We calculated the volume per atom and density of 7 crystals of space group P6_3/mmc that contain rhenium with PBE, using Quantum ESPRESSO 7.5. The results are summarized in the table. The mean atomic mass is not a result of the calculations. It follows directly from the formula.

\begin{tabular}{lrrr}
\hline
crystal & volume per atom (Å³) & density (g/cm³) & mean atomic mass (u) \\
\hline
Re & 14.942 & 20.694 & 186.2 \\
Re2N & 11.599 & 18.441 & 128.8 \\
Hf2VRe3 & 17.056 & 15.683 & 161.1 \\
ZrRe2 & 17.552 & 14.621 & 154.5 \\
BaReO3 & 15.438 & 7.992 & 74.3 \\
Zr2VRe3 & 17.299 & 12.671 & 132.0 \\
ReB2 & 9.161 & 12.557 & 69.3 \\
\hline
\end{tabular}

The density ranges from 7.992 g/cm³ for BaReO3 to 20.694 g/cm³ for Re. As a rule, the density is higher where the mean atomic mass is higher, though the trend is not strict. One exception is ZrRe2. Its mean atomic mass of 154.5 u is higher than the 128.8 u of Re2N, but its density, 14.621 g/cm³, is lower than that of Re2N, 18.441 g/cm³. ZrRe2 is the less dense of the two even though its atoms are heavier. The reason is that they take up more room, 17.552 Å³ per atom against 11.599 Å³ for Re2N, and density is mean atomic mass over volume per atom.